**Table of density of states near the Fermi level and change in volume per atom for point defects in crystals that contain cobalt**

The table below gives the density of states near the Fermi level and change in volume per atom of 9 point defects in crystals that contain cobalt, calculated with PBEsol in VASP 6.6.1.

<table>
<tr><th>crystal</th><th>crystal structure</th><th>defect</th><th>DOS within 0.4 eV of the Fermi level (states/eV per atom)</th><th>change in volume (%)</th></tr>
<tr><td>TiTa2Co9</td><td>P4/mmm</td><td>11.1% Ni</td><td>1.08</td><td>0.248</td></tr>
<tr><td>Al4CoNiRu2</td><td>R-3m</td><td>Pd-doped, cell of 32 atoms</td><td>0.29</td><td>0.518</td></tr>
<tr><td>TaCo2Ir</td><td>P4/mmm</td><td>12.5% Ti</td><td>0.90</td><td>-0.592</td></tr>
<tr><td>YCo5</td><td>P6/mmm</td><td>6.67% Cu</td><td>1.35</td><td>0.423</td></tr>
<tr><td>CoNiSi4</td><td>P4/mmm</td><td>Al-doped, −1% biaxial strain in the (001) plane, cell of 24 atoms</td><td>0.22</td><td>0.673</td></tr>
<tr><td>AlCoCu</td><td>half-Heusler</td><td>Ni-doped, cell of 24 atoms</td><td>0.98</td><td>0.294</td></tr>
<tr><td>Fe5Co2NiPt2</td><td>P4/mmm</td><td>10% Ag</td><td>0.87</td><td>2.161</td></tr>
<tr><td>TaCo4Mo</td><td>F-43m</td><td>Au-doped, cell of 24 atoms</td><td>1.51</td><td>2.958</td></tr>
<tr><td>Al6Co</td><td>I4/mmm</td><td>Cu-doped, cell of 35 atoms</td><td>0.43</td><td>0.692</td></tr>
</table>

The density of states near the Fermi level is highest for Au-doped TaCo4Mo and lowest for Al-doped CoNiSi4, at 1.51 states/eV per atom and 0.22 states/eV per atom. I see no clear relation between the change in volume per atom and the density of states near the Fermi level in this table. Of the crystals in the table, 3 contain nickel. Their mean density of states near the Fermi level is 0.46 states/eV per atom, while that of the others is 1.04 states/eV per atom.